The lattice parameter a, density and density of states near the Fermi level shown here for 11 crystals of the NiAs type come from r2SCAN+rVV10 calculations run in VASP. Unlike the other columns, the mean atomic mass is simply worked out from each formula.

```
crystal  a (Å)  mean atomic mass (u)  density (g/cm³)  DOS within 0.2 eV of the Fermi level (states/eV per atom)
PdPb      4.26                156.81             11.9                                                        0.5
GeTe      4.13                100.11              6.2                                                        0.1
IrPb      4.13                199.71             15.9                                                        0.4
SnSe      4.08                 98.84              6.1                                                        0.2
NiSe      3.64                 68.83              7.6                                                        0.6
TaP       3.29                105.96             11.3                                                        0.4
ZrN       3.20                 52.62              7.0                                                        0.3
NbN       2.94                 53.46              8.0                                                        0.3
TaN       2.90                 97.48             15.1                                                        0.2
TcN       2.79                 55.50              9.7                                                        0.6
VN        2.74                 32.47              6.3                                                        0.5
```

Crystals with a higher mean atomic mass tend to have a larger lattice parameter a as well. Compare TaP with SnSe. Although the mean atomic mass of TaP is higher (105.96 u against 98.84 u), its lattice parameter a is smaller, at 3.29 Å against 4.08 Å. The largest lattice parameter a in the table belongs to PdPb, at 4.26 Å, and the smallest lattice parameter a belongs to VN, at 2.74 Å. The series VN 2.74 Å, NbN 2.94 Å, TaN 2.90 Å swaps one element for the next one down its group, and the lattice parameter a goes up at some steps and down at others. On average, the lattice parameter a is 2.91 Å for the 5 crystals that contain nitrogen and 3.92 Å for the rest.